The following table gives calculated values of ionisation energy, electron affinity and minimum direct gap for 6 films with (010) faces that contain sulfur. All calculations used r2SCAN and were run in the unnamed plane-wave code. Before the calculations, each structure was relaxed using PBEsol.

| crystal | crystal structure | film | ionisation energy (eV) | electron affinity (eV) | minimum direct gap (eV) |
|---|---|---|---|---|---|
| Zn5TeSe2S2(010) | Imm2 | 4.0 Å | 5.4 | 3.05 | 2.336 |
| Pt2TeSe2S(010) | Cm | 3.8 Å | 4.9 | 4.19 | 0.796 |
| GeSn4Te2S3(010) | R3m | 8.3 Å | 4.7 | 3.73 | 1.134 |
| Mg5Se2S3(010) | Cm | 8.2 Å | 6.6 | 2.95 | 3.642 |
| Zn2SeS(010) | Cm | 9.7 Å | 6.1 | 3.43 | 2.663 |
| PdSeS(010) | Pca2_1 | 5.7 Å | 5.5 | 4.48 | 1.128 |

A larger electron affinity mostly goes with a smaller minimum direct gap in this table. The trend does not hold for every pair. Zn2SeS(010) has the larger electron affinity (3.43 eV against 3.05 eV), yet its minimum direct gap is larger than that of Zn5TeSe2S2(010) (2.663 eV against 2.336 eV). Split the table into the 3 crystals that contain tellurium and the rest. The mean minimum direct gap is 1.422 eV for the first group and 2.478 eV for the second.